Listed here are 17 crystals of space group I4_1/a with their band gap and formation energy. The values come from calculations with PBE, run in GPAW. Mean atomic masses in the table come directly from the formulas, not from the calculations.

```
crystal	mean atomic mass (u)	band gap (eV)	formation energy (eV/atom)
ZrV2H4	28	0.00	-0.337
CaZnF4	30	5.12	-3.094
ZrCo2H4	30	0.00	-0.208
NbAlO4	31	2.93	-2.727
ZrTiO4	34	3.16	-3.213
YVO4	34	2.69	-2.963
ZrGeO4	38	3.73	-2.527
LiGe	40	0.00	-0.282
ZnCdF4	42	3.32	-2.208
HfSiO4	45	4.79	-3.024
LuVO4	48	2.47	-2.890
NiAg2O4	48	0.00	-0.206
BaTeO4	55	2.66	-1.745
ZrHfO4	56	4.32	-3.415
SrWO4	56	4.44	-2.673
BiAsO4	58	2.65	-1.242
TaBiO4	76	3.37	-2.151
```

Similar band gap does not imply similar formation energy: YVO4 (2.69 eV, -2.963 eV/atom) and BiAsO4 (2.65 eV, -1.242 eV/atom) show this. In most cases, a crystal whose band gap is larger has a lower formation energy. SrWO4 runs against this tendency: its band gap of 4.44 eV is larger than that of ZrTiO4 (3.16 eV), yet its formation energy, -2.673 eV/atom, is higher than the -3.213 eV/atom of ZrTiO4.